### Crystals that contain nickel: Poisson's ratio, transverse speed of sound and shear modulus

This table holds the Poisson's ratio, transverse speed of sound and shear modulus of 11 crystals that contain nickel. The numbers come from SevenNet-0 calculations run in SevenNet.

| crystal | structure | Poisson's ratio | transverse speed of sound (km/s) | shear modulus (GPa) |
|---|---|---|---|---|
| Ni2PdPt | P2/m | 0.3584 | 2.201 | 62.4 |
| Fe5Ni2Pt3 | P4/mmm | 0.3565 | 2.200 | 61.4 |
| AlCoNi | P3m1 | 0.3404 | 2.915 | 57.7 |
| Co2Ni3Cu3 | P4mm | 0.3714 | 2.353 | 49.9 |
| ZrNiSi2 | Pmn2_1 | 0.3627 | 2.744 | 44.7 |
| VFeCoNi | Pmmm | 0.3716 | 2.298 | 43.7 |
| Be2AlNi3 | P-3m1 | 0.4173 | 2.308 | 32.5 |
| CoNiAsP | P3m1 | 0.4241 | 1.936 | 26.7 |
| MnInNi2 | P4_2/mmc | 0.4052 | 1.761 | 26.3 |
| NiRuSn8 | I-4c2 | 0.4086 | 1.269 | 12.7 |
| ThNi2 | cubic Laves | 0.4595 | 0.941 | 10.5 |

ThNi2 has the lowest shear modulus of all entries. Ni2PdPt has the highest shear modulus. Compare the Poisson's ratio and shear modulus columns. Mostly, where the Poisson's ratio is higher, the shear modulus is lower. Take Ni2PdPt and AlCoNi. The Poisson's ratio of Ni2PdPt is higher (0.3584 vs. 0.3404), but its shear modulus is higher (62.4 GPa vs. 57.7 GPa). This goes against the trend.